Maximum gap near the Fermi level, distance to the site's neighbours and substitution energy for a set of phosphorus-doped crystals

We calculated the maximum gap near the Fermi level, distance to the site's neighbours and substitution energy of 12 phosphorus-doped crystals with LDA, using VASP. The results are given in the table.

```
crystal  crystal structure                                                               defect  max. gap near the Fermi level (eV)  mean distance to neighbours (Å)  substitution energy (eV)
BN                wurtzite                                            P-doped, cell of 36 atoms                                 4.0                             1.78                       7.1
AlB5N6                  Cm                                            P-doped, cell of 48 atoms                                 3.9                             1.83                       4.9
GaInO3                 R3c                                            P-doped, cell of 40 atoms                                 1.2                             2.06                       2.2
Na2SiO3             Cmc2_1                                            P-doped, cell of 36 atoms                                 2.3                             2.18                       7.7
Zn4SeS3               P3m1                                            P-doped, cell of 32 atoms                                 1.6                             2.28                       2.3
Al2CS                  R3m    P-doped, −2% biaxial strain in the (0001) plane, cell of 28 atoms                                 0.7                             2.29                      -0.6
ZnCdSeS               P3m1                                            P-doped, cell of 32 atoms                                 0.8                             2.33                       1.7
Si7Ge                  R3m                                            P-doped, cell of 32 atoms                                 0.3                             2.33                       0.1
GaAs              wurtzite                                            P-doped, cell of 36 atoms                                 0.6                             2.36                      -0.2
ZrBrN                    –                                     P-doped, sheet, cell of 24 atoms                                 1.2                             2.49                       3.6
HfSeS                 P3m1  P-doped, +1.5% biaxial strain in the (0001) plane, cell of 27 atoms                                 0.4                             2.54                       2.4
Sn4SeS7                R3m                                            P-doped, cell of 24 atoms                                 0.3                             2.57                       2.2
```

P-doped Sn4SeS7 has the largest distance to the site's neighbours, at 2.57 Å, and P-doped BN the smallest, at 1.78 Å. Crystals with a larger distance to the site's neighbours mostly have a smaller maximum gap near the Fermi level. The tendency does not hold for P-doped ZrBrN and P-doped Al2CS. Although the distance to the site's neighbours of P-doped ZrBrN is larger (2.49 Å against 2.29 Å), its maximum gap near the Fermi level is larger (1.2 eV against 0.7 eV). The mean distance to the site's neighbours is 2.03 Å over the 3 crystals that contain nitrogen and 2.33 Å over the remaining ones. Defect energies are given for neutral defects, with atoms exchanged with the pure elements.